The table below lists the change in volume per atom and maximum gap near the Fermi level of 11 point defects in crystals that contain phosphorus, all calculated with r2SCAN in the unnamed code.

<table>
<tr><th>crystal</th><th>crystal structure</th><th>defect</th><th>change in volume (%)</th><th>max. gap near the Fermi level (eV)</th></tr>
<tr><td>GaP</td><td>zinc blende</td><td>As-doped, cell of 32 atoms</td><td>1.451</td><td>0.69</td></tr>
<tr><td>Ga7SbAs3P3</td><td>Imm2</td><td>S-doped, cell of 28 atoms</td><td>0.176</td><td>0.78</td></tr>
<tr><td>Cu2AgPS4</td><td>I-42m</td><td>Cd-doped, cell of 32 atoms</td><td>3.338</td><td>1.35</td></tr>
<tr><td>Al7GaP8</td><td>Pm</td><td>As-doped, cell of 32 atoms</td><td>0.667</td><td>2.08</td></tr>
<tr><td>Al4SbAs2P</td><td>P-42m</td><td>N-doped, cell of 64 atoms</td><td>-1.965</td><td>0.78</td></tr>
<tr><td>AlGa4InP6</td><td>R3</td><td>Si-doped, cell of 24 atoms</td><td>-0.593</td><td>1.59</td></tr>
<tr><td>Cd2AsP3</td><td>C2</td><td>Ga-doped, cell of 24 atoms</td><td>-0.824</td><td>0.61</td></tr>
<tr><td>Be3P2</td><td>Ia-3</td><td>Al-doped, cell of 40 atoms</td><td>1.756</td><td>1.13</td></tr>
<tr><td>Ga3InP4</td><td>Amm2</td><td>Zn-doped, cell of 32 atoms</td><td>-1.877</td><td>1.47</td></tr>
<tr><td>CuPN2</td><td>I-42d</td><td>6.25% Mo</td><td>1.763</td><td>0.76</td></tr>
<tr><td>Al4Ga4As5P3</td><td>Pm</td><td>Si-doped, cell of 32 atoms</td><td>-0.358</td><td>0.98</td></tr>
</table>

Set against each other, the maximum gap near the Fermi level and the change in volume per atom of these crystals show no clear connection. Averaged over the 4 entries that contain arsenic, the change in volume per atom comes to -0.743 %, against 0.929 % for the remaining crystals. Of all the entries, Cd-doped Cu2AgPS4 comes out with the largest change in volume per atom (3.338 %) and N-doped Al4SbAs2P with the smallest change in volume per atom (-1.965 %).